# Debye temperature and estimated Vickers hardness of crystals that contain indium from calculation

The table below lists 17 crystals that contain indium together with their Debye temperature and estimated Vickers hardness, all of which were calculated with r2SCAN in the unnamed code.

```
crystal             elastic Debye temperature (K)  estimated Vickers hardness (GPa)
In2SbAs (P-4m2)                            218.60                               3.7
GaInSb2 (P-4m2)                            229.27                               4.1
In4SbAs2P (P3m1)                           238.18                               4.0
In4As3P (P-43m)                            260.44                               4.6
In5As2P3 (I-4m2)                           278.93                               4.8
AlGa2In3As6 (C222)                         296.02                               5.4
In4P3N (P-43m)                             309.28                               5.4
GaInAsP (Pm)                               321.85                               6.0
Al2In2As3P (Pm)                            327.90                               5.7
GaIn3P4 (Pm)                               328.57                               5.7
GaIn3P4 (Amm2)                             329.70                               5.8
GaIn2P3 (P3m1)                             337.71                               5.9
Ga2In2AsP3 (Cmm2)                          342.09                               6.3
AlIn3P3N (P3m1)                            343.32                               5.7
Ga3InAs2P2 (Pm)                            353.63                               6.8
Al3Ga2InP6 (P31m)                          453.58                               7.4
Ga3InN4 (P3m1)                             541.89                              13.7
```

Ga3InN4 stands out with an estimated Vickers hardness of 13.7 GPa, the highest in the table, while the estimated Vickers hardness of In2SbAs, at 3.7 GPa, is the lowest. Crystals with a higher estimated Vickers hardness tend to have a higher Debye temperature as well, although this is a tendency rather than a strict rule. GaInAsP and AlIn3P3N run against this tendency. GaInAsP has the higher estimated Vickers hardness (6.0 GPa against 5.7 GPa), while its Debye temperature of 321.85 K is lower than the 343.32 K of AlIn3P3N. Grouping the table in two, the 3 crystals that contain nitrogen reach a mean estimated Vickers hardness of 8.3 GPa, and the other crystals one of 5.4 GPa. Calculations like these leave open whether every crystal listed here can be made. Some of them exist only on paper.